We computed the Grüneisen parameter, linear thermal expansion coefficient at 300 K and maximum zone-centre phonon frequency without LO shift of 7 crystals of three elements at the PBEsol level in VASP 6.6.1, and the table gathers the values.

| crystal | structure | Grüneisen parameter at 300 K | linear thermal expansion at 300 K (×10⁻⁶/K) | max. phonon at Γ, no LO shift (cm⁻¹) |
|---|---|---|---|---|
| ZrTa2C3 | I4/mmm | 2.001 | 5.88 | 655.1 |
| Ga4As3N | P-43m | 0.842 | 6.46 | 434.7 |
| LiAl2Pt | Heusler | 1.781 | 11.55 | 431.1 |
| MgSiSe3 | R-3 | 1.278 | 11.58 | 392.3 |
| KRh2P2 | I4/mmm | 1.192 | 15.74 | 390.6 |
| YRu2Ge2 | I4/mmm | 1.543 | 7.82 | 295.8 |
| GaInAs2 | R-3m | 2.238 | 19.45 | 146.4 |

At the top end of the maximum zone-centre phonon frequency without LO shift values sits ZrTa2C3 with 655.1 cm⁻¹. At the bottom end is GaInAs2 with 146.4 cm⁻¹. As a rule, though not a strict one, the maximum zone-centre phonon frequency without LO shift decreases as the linear thermal expansion coefficient at 300 K increases. One departure concerns MgSiSe3 and YRu2Ge2. With 11.58 ×10⁻⁶/K, MgSiSe3 has a larger linear thermal expansion coefficient at 300 K than YRu2Ge2 with 7.82 ×10⁻⁶/K, but its maximum zone-centre phonon frequency without LO shift is higher: 392.3 cm⁻¹ compared with 295.8 cm⁻¹.